# Table of band gap, effective hole mass and effective electron mass for crystals of four elements

I ran PBEsol calculations in FLEUR MaX-R8.1 for 8 crystals of four elements, and the table collects the resulting band gap, effective hole mass and effective electron mass. For the structures themselves, a relaxation with PBE+D3(BJ) was done first, and these calculations start from it. The average atomic mass is just a consequence of the composition, so it is not an output of the calculations.

\begin{tabular}{lrrrr}
\hline
crystal & band gap (eV) & mean atomic mass (u) & hole mass (mₑ) & electron mass (mₑ) \\
\hline
BiAsTeSe2 (R3m) & 0.38 & 113.89 & 0.161 & 0.112 \\
InBiTeSe2 (R3m) & 0.40 & 121.87 & 0.409 & 0.182 \\
HfSnSe3S (P3m1) & 0.41 & 94.36 & 0.561 & 0.379 \\
GaInSeS (R3m) & 0.44 & 73.89 & 0.194 & 0.106 \\
WMoSe2S2 (P-6m2) & 0.58 & 83.64 & 0.746 & 0.612 \\
WMoTe2Se2 (P3m1) & 0.59 & 115.49 & 1.040 & 0.453 \\
LiAuICl (Pmm2) & 1.19 & 91.56 & 0.495 & 0.273 \\
LuTlPI (R3m) & 1.53 & 134.31 & 0.455 & 0.583 \\
\hline
\end{tabular}

Crystals with a larger effective electron mass tend to have a larger effective hole mass as well, though this is a tendency rather than a strict rule. LuTlPI and HfSnSe3S are a case where the trend breaks. Although LuTlPI has the larger effective electron mass, at 0.583 mₑ versus 0.379 mₑ, its effective hole mass is smaller, at 0.455 mₑ versus 0.561 mₑ. The largest effective hole mass in the table belongs to WMoTe2Se2 (1.040 mₑ), and the smallest to BiAsTeSe2 (0.161 mₑ).